Below are calculated values for 17 crystals that contain ruthenium. The table gives the elastic constant C11, Debye temperature, longitudinal speed of sound and shear modulus, computed with PET-OMat-S in UPET 0.3.1.

```
crystal         structure  C11 (GPa)  elastic Debye temperature (K)  longitudinal speed of sound (km/s)  shear modulus (GPa)
CoRuSi       half-Heusler        205                         284.40                                5.24                   31
Al4CuRu              R-3m        145                         343.18                                5.67                   31
Ni2RuSi6           I4/mmm        207                         371.16                                6.29                   36
Co2NiRu3            P-3m1        363                         293.24                                5.22                   43
Ru5Mo3                R32        351                         298.01                                5.47                   52
Nb3AlRu2           P4/mmm        290                         365.45                                5.55                   66
YAl8Ru4            I4/mmm        252                         456.63                                6.31                   68
Cu3Ru                R-3m        296                         382.88                                5.19                   69
Ti4Co4NiRu         P4/mmm        259                         450.52                                6.01                   76
Al5Ni2PtRu2        P4/mmm        237                         443.80                                5.89                   81
HfRuN2              P-3m1        275                         401.80                                5.49                   82
Ga2IrRu            P4/mmm        338                         360.07                                5.01                   87
NiRu2Mo             P-6m2        380                         431.31                                5.94                  104
CoRu2Mo             P-6m2        372                         443.37                                5.86                  111
Ti2RuC2N            P-3m1        418                         670.98                                8.15                  123
Ru3W           Cu3Au type        420                         452.79                                5.95                  155
ZrRu3C              Pm-3m        475                         560.40                                6.88                  163
```

As a tendency, the longitudinal speed of sound is higher in crystals whose Debye temperature is higher. Compare Cu3Ru with Al4CuRu. The Debye temperature is 382.88 K for Cu3Ru and 343.18 K for Al4CuRu. The longitudinal speed of sound is 5.19 km/s for Cu3Ru and 5.67 km/s for Al4CuRu, so it is lower for the crystal with the higher Debye temperature. At the top of the range in longitudinal speed of sound is Ti2RuC2N, with 8.15 km/s. At the bottom is Ga2IrRu, with 5.01 km/s.